### Crystals of space group Pm and their shear modulus and bulk modulus

We calculated the shear modulus and bulk modulus of 14 crystals of space group Pm with PET-OMat-S, using UPET, and collected the results in the table. The formula alone determines the mean atomic mass, so that column is not a result of the calculations.

```
crystal        mean atomic mass (u)  shear modulus (GPa)  bulk modulus (GPa)
CoIrW2Mo4                       125                   99                 265
Fe2NiOsB4                        50                  111                 255
CoPt3Si4                         95                   75                 181
Co4Si3Ge                         49                   85                 175
Ti4Ni4PtSi2Ge                    63                   68                 166
Hf3Ni4Si                        100                   39                 154
Ni2Pd4SiGe2                      80                   41                 146
NiPd2PtSi2Ge2                    84                   52                 140
Zr2Ti2Si3Ge                      54                   79                 136
Co10NiRh5                        73                   87                 125
MgMnCu4Si2S8                     40                   29                  76
GaIn3As2N2                       74                   32                  76
Li6VPO8                          16                   40                  66
Mg2Hg2TeSe2S                     96                   14                  41
```

As a rule, the higher the bulk modulus, the higher the shear modulus, though not without exceptions. Not every pair follows this. For Ti4Ni4PtSi2Ge and Co10NiRh5 the bulk modulus is 166 GPa and 125 GPa, and the shear modulus is 68 GPa and 87 GPa, so Ti4Ni4PtSi2Ge has the higher bulk modulus but the lower shear modulus. The shear modulus ranges from 14 GPa for Mg2Hg2TeSe2S up to 111 GPa for Fe2NiOsB4.